Current results on mean nearest-neighbour distance and density for crystals that contain arsenic

I have now computed mean nearest-neighbour distance and density for 10 crystals that contain arsenic with WC, running SIESTA, and the results are collected in the following table. Mean atomic masses follow from the formulas alone. They are not output of the calculations.

| crystal | structure | mean nearest-neighbour distance (Å) | density (g/cm³) | mean atomic mass (u) |
|---|---|---|---|---|
| Al4B4As3N5 | P3m1 | 1.8121 | 4.03 | 27.9 |
| Ga3AsP2 | P3m1 | 2.3838 | 4.49 | 57.7 |
| TiAs | NiAs type | 2.5934 | 5.85 | 61.4 |
| Ga3As2P | Imm2 | 2.4039 | 4.86 | 65.0 |
| LaFeAsO | P4/nmm | 2.3431 | 7.03 | 71.4 |
| Ga2In3As3P2 | R3m | 2.5106 | 5.03 | 77.1 |
| MoAs | P6_3/mmc | 2.5521 | 8.77 | 85.4 |
| BiAs6 | C2/m | 2.7473 | 7.07 | 94.1 |
| In4Sb3As | Amm2 | 2.7506 | 5.57 | 112.4 |
| TaAs | NiAs type | 2.6168 | 12.37 | 127.9 |

- On the whole, a larger mean nearest-neighbour distance is mostly found in the crystals whose mean atomic mass is higher.
- The trend fails for LaFeAsO and TiAs. LaFeAsO leads in mean atomic mass, 71.4 u to 61.4 u, and yet its mean nearest-neighbour distance of 2.3431 Å is smaller than the 2.5934 Å of TiAs.
- The mean nearest-neighbour distance ranges from 1.8121 Å for Al4B4As3N5 to 2.7506 Å for In4Sb3As.